# Elastic constant C13, Young's modulus, elastic constant C11 and elastic constant C12 computed for crystals that contain caesium

The following table gives calculated elastic constant C13, Young's modulus, elastic constant C11 and elastic constant C12 for 9 crystals that contain caesium. The calculations used MACE-MPA-0 and were carried out with MACE.

```
crystal,C13 (GPa),Young's modulus (GPa),C11 (GPa),C12 (GPa)
Cs2TaNbO6 (P4/mmm),94.6,262.47,309.45,95
CsBiO2 (R-3m),31.6,79.20,118.12,42
Cs2SnPbCl6 (P4/mmm),9.7,27.53,48.68,9
Cs2AuSbI6 (P4/mmm),10.2,18.71,44.60,12
CsInS2 (I4/mcm),3.1,28.20,34.40,10
CsCaI2Cl (P4/mmm),8.0,23.00,33.81,7
Cs2LiGaI6 (P4/mmm),4.1,10.83,26.38,6
CsTlI2 (P4/mmm),5.7,15.45,25.57,6
Cs3CuO (P6_3/mmc),5.5,16.12,20.43,7
```

As a tendency, the elastic constant C12 is higher for crystals whose Young's modulus is higher. One case that departs from this is Cs2SnPbCl6, whose Young's modulus of 27.53 GPa exceeds the 18.71 GPa of Cs2AuSbI6, while its elastic constant C12 of 9 GPa is lower than the 12 GPa of Cs2AuSbI6. The mean Young's modulus is 119.26 GPa for the 3 crystals that contain oxygen and 20.62 GPa for the rest of the table. Values of the Young's modulus lie between 10.83 GPa, for Cs2LiGaI6, and 262.47 GPa, for Cs2TaNbO6.